The table lists the density of states near the Fermi level and defect formation energy of 6 point defects in crystals that contain boron. All values were calculated with PBEsol in CP2K 2026.2.

```
crystal   crystal structure                                            defect  DOS within 0.4 eV of the Fermi level (states/eV per atom)  defect formation energy (eV)
YB2                  P6/mmm                       Y vacancy, cell of 23 atoms                                                       0.33                          5.09
LaYB4C4                P4/m                       Y vacancy, cell of 39 atoms                                                       0.14                          4.02
CoNiB2                 Amm2                      Ni vacancy, cell of 23 atoms                                                       0.50                          2.01
TaB               rock salt                  O interstitial, cell of 33 atoms                                                       0.21                          1.29
AlB2As2P               P3m1  B-on-Al antisite (site 2 of 2), cell of 48 atoms                                                       0.10                          0.08
InBP2                   R3m                P-on-In antisite, cell of 28 atoms                                                       0.07                         -0.71
```

As a tendency, the density of states near the Fermi level is higher in crystals whose defect formation energy is higher. This does not hold for every pair. The tendency fails for the Y vacancy in YB2 and the Ni vacancy in CoNiB2. Of the two, the Y vacancy in YB2 has the higher defect formation energy, with 5.09 eV against 2.01 eV. But the density of states near the Fermi level of the Y vacancy in YB2 is lower: 0.33 states/eV per atom against 0.50 states/eV per atom. The density of states near the Fermi level is highest for the Ni vacancy in CoNiB2, with 0.50 states/eV per atom. It is lowest for the P-on-In antisite in InBP2, with 0.07 states/eV per atom.

The defect energies assume exchange of atoms with the pure elements. The defects are neutral.